Tabulated are calculated formation energy and mean nearest-neighbour distance (PBEsol, VASP) for 8 crystals of space group Immm.

```
crystal    formation energy (eV/atom)  mean nearest-neighbour distance (Å)
Pd2Mo                         −0.1420                                 2.71
Ta3NiC4                       −0.1887                                 1.86
Ti2NiSi6                      −0.3506                                 2.45
CsKAg2O2                      −0.8005                                 2.29
NaLiCu2O2                     −1.0676                                 1.92
Y3Sb2P                        −1.3108                                 2.91
Lu2YN3                        −1.9993                                 2.35
TiNb2VO8                      −2.7570                                 1.98
```

The mean nearest-neighbour distance appears unrelated to the formation energy within this set. The formation energy is highest for Pd2Mo, at −0.1420 eV/atom, and lowest for TiNb2VO8, at −2.7570 eV/atom. Some of these crystals exist only on paper, and calculations of this kind do not show whether all can be made.